### Calculated band gap and ionisation energy for sheets that contain hafnium

The table lists 6 sheets that contain hafnium with their band gap and ionisation energy. All values were calculated with r2SCAN+rVV10 in VASP. Before these calculations, each crystal structure had been relaxed with r2SCAN+D3(BJ).

| crystal | form | band gap (eV) | ionisation energy (eV) |
|---|---|---|---|
| HfTeSe | single layer | 0.224 | 4.974 |
| HfTiSe2S2 | 3 layers | 0.304 | 5.879 |
| Zr2HfTiSe8 | single layer | 0.427 | 5.792 |
| HfSe2 | 2 layers | 0.899 | 5.895 |
| ZrHf2TiS8 | 2 layers | 0.921 | 6.570 |
| ZrHf3Se3S5 | 2 layers | 0.994 | 6.237 |

The largest band gap belongs to ZrHf3Se3S5, with 0.994 eV. The smallest band gap belongs to HfTeSe, with 0.224 eV. Compare the ionisation energy with the band gap. In most cases the crystal whose ionisation energy is higher also has the larger band gap. HfTiSe2S2 is an exception. Its ionisation energy is higher than that of Zr2HfTiSe8 (5.879 eV against 5.792 eV). Yet its band gap is smaller: 0.304 eV against 0.427 eV.